## Calculated mean nearest-neighbour distance and density of crystals of space group Fddd

For 10 crystals of space group Fddd, the table lists mean nearest-neighbour distance and density as calculated at the r2SCAN level in the unnamed code. Unlike the other columns, the mean atomic mass is fixed by the formula.

```json
[
  {"crystal": "In2Ru", "mean nearest-neighbour distance (Å)": 2.79, "mean atomic mass (u)": 110, "density (g/cm³)": 10.01},
  {"crystal": "NbSn2", "mean nearest-neighbour distance (Å)": 2.89, "mean atomic mass (u)": 110, "density (g/cm³)": 8.12},
  {"crystal": "VSn2", "mean nearest-neighbour distance (Å)": 2.78, "mean atomic mass (u)": 96, "density (g/cm³)": 7.93},
  {"crystal": "K2Au2GeSe4", "mean nearest-neighbour distance (Å)": 2.63, "mean atomic mass (u)": 96, "density (g/cm³)": 5.56},
  {"crystal": "Nb", "mean nearest-neighbour distance (Å)": 2.74, "mean atomic mass (u)": 93, "density (g/cm³)": 8.40},
  {"crystal": "Ga2Ru", "mean nearest-neighbour distance (Å)": 2.56, "mean atomic mass (u)": 80, "density (g/cm³)": 9.51},
  {"crystal": "K2Li2GeSe4", "mean nearest-neighbour distance (Å)": 2.62, "mean atomic mass (u)": 53, "density (g/cm³)": 3.32},
  {"crystal": "Al2Ru", "mean nearest-neighbour distance (Å)": 2.57, "mean atomic mass (u)": 52, "density (g/cm³)": 6.24},
  {"crystal": "Ti", "mean nearest-neighbour distance (Å)": 2.76, "mean atomic mass (u)": 48, "density (g/cm³)": 4.62},
  {"crystal": "Li2SO4", "mean nearest-neighbour distance (Å)": 1.63, "mean atomic mass (u)": 16, "density (g/cm³)": 2.60}
]
```

Where the mean nearest-neighbour distance is larger, the mean atomic mass tends to be higher too. The tendency does not hold for Ti and Ga2Ru. Although Ti has the larger mean nearest-neighbour distance, 2.76 Å compared with 2.56 Å, its mean atomic mass of 48 u is lower than the 80 u of Ga2Ru.